The table lists density, maximum zone-centre phonon frequency without LO shift and minimum optical phonon frequency for 7 crystals that contain ruthenium, calculated with HSEsol in the unnamed plane-wave code. Mean atomic masses come directly from the formulas, not from the calculations.

| crystal | structure | density (g/cm³) | mean atomic mass (u) | max. phonon at Γ, no LO shift (cm⁻¹) | min. optical phonon at Γ (cm⁻¹) |
|---|---|---|---|---|---|
| Ta2Ru | I4/mmm | 15.940 | 154.3 | 217.42 | 159 |
| Ba2ScRuO6 | Fm-3m | 6.600 | 51.7 | 803.95 | 124 |
| Ca2ScRuO6 | Fm-3m | 4.489 | 32.2 | 916.25 | -225 |
| PtRu3 | Cu3Au type | 15.462 | 124.6 | 199.49 | 144 |
| Sr2ScRuO6 | Fm-3m | 5.624 | 41.7 | 872.93 | -130 |
| Nb2Ru | I4/mmm | 9.926 | 95.6 | 282.36 | 162 |
| RuMo | Pmma | 11.648 | 98.5 | 211.26 | -55 |

Ta2Ru shows the highest density here (15.940 g/cm³), while Ca2ScRuO6 shows the lowest (4.489 g/cm³). The density and the mean atomic mass put the crystals in an identical order. Crystals that contain oxygen (3 in all) average 5.571 g/cm³ in density, against 13.244 g/cm³ for the remaining ones.

Frequencies listed as negative are imaginary. Their presence means the structure is not stable in this form. Calculations of this kind do not show whether all of these crystals can be made, and some exist only on paper.